**Crystals of space group P2/m: densities of states near the Fermi level**

This file covers 15 crystals of space group P2/m. Their densities of states near the Fermi level are results of calculations with LDA in GPAW 26.7.0, not measured values. Structural relaxation was carried out separately, with r2SCAN, before the properties were computed. The mean atomic mass is not a calculated result. It follows directly from the chemical formula.

```
crystal	mean atomic mass (u)	DOS within 0.2 eV of the Fermi level (states/eV per atom)
ZrHfTiRuN4	59.33	0.69
Zr2TaNbSi4	71.08	0.60
Ti5Si3Ge2	46.88	0.58
Ti4Si3Ge	43.54	0.55
Al3Co2Ag	51.11	0.54
NbMo3N4	54.60	0.49
TaMo3N4	65.60	0.48
InAgAu2Sn4	136.43	0.44
InAu2PdSn4	136.25	0.43
InCuAu2Sn4	130.89	0.42
Al5Ni	32.27	0.38
TiTaNb2C4	57.83	0.35
Al6Cu2Ir	53.47	0.33
Al3Cu2Ag	52.65	0.32
Al3Ni2Ag	51.03	0.30
```

Values of the density of states near the Fermi level lie between 0.30 states/eV per atom, for Al3Ni2Ag, and 0.69 states/eV per atom, for ZrHfTiRuN4. The density of states near the Fermi level does not follow the mean atomic mass in any evident way within this set. The mean density of states near the Fermi level is 0.58 states/eV per atom for the 3 crystals that contain silicon and 0.43 states/eV per atom for the rest of the table.